Crystals that contain gallium: volume per atom and density

We calculated the volume per atom and density of 14 crystals that contain gallium with PET-OMat-S+D3(BJ), using UPET 0.3.1. The results are shown in the table below. The column with the mean atomic mass is different from the others, because it depends only on the formula and not on any calculation.

| crystal | volume per atom (Å³) | mean atomic mass (u) | density (g/cm³) |
|---|---|---|---|
| GaBPN (P-6m2) | 15.72 | 31 | 3.31 |
| Al6Ga2P7N (Cm) | 18.74 | 33 | 2.95 |
| Al2Ga3P5 (R3m) | 20.21 | 42 | 3.44 |
| Al7GaAs8 (P-4m2) | 22.80 | 54 | 3.91 |
| Ga6SeS5 (Cm) | 22.05 | 55 | 4.13 |
| AlGaIn2P4 (Fmm2) | 22.69 | 56 | 4.12 |
| GaAl3As4 (P-43m) | 22.82 | 56 | 4.10 |
| AlGa4InSe3S3 (Cm) | 23.71 | 63 | 4.40 |
| Ga6In2Se5S3 (P3m1) | 24.53 | 71 | 4.82 |
| AlGa3Ru2 (C2) | 13.87 | 73 | 8.75 |
| Ga2SiTe (P3m1) | 25.55 | 74 | 4.80 |
| GaInAs2 (R3m) | 25.78 | 84 | 5.38 |
| Ga2TeSe (Cm) | 27.30 | 87 | 5.26 |
| Al3Ga2InSb6 (Pm) | 29.93 | 89 | 4.93 |

Comparing any two crystals in the table, the one with the higher mean atomic mass will usually have the larger volume per atom too. This is a general pattern rather than a rule without exceptions. We can see an exception when we compare AlGa3Ru2 with Al7GaAs8. AlGa3Ru2 has the higher mean atomic mass (73 u against 54 u), and yet its volume per atom of 13.87 Å³ is smaller than the 22.80 Å³ of Al7GaAs8. On average, the volume per atom is 19.34 Å³ for the 4 crystals that contain phosphorus and 23.83 Å³ for all the others.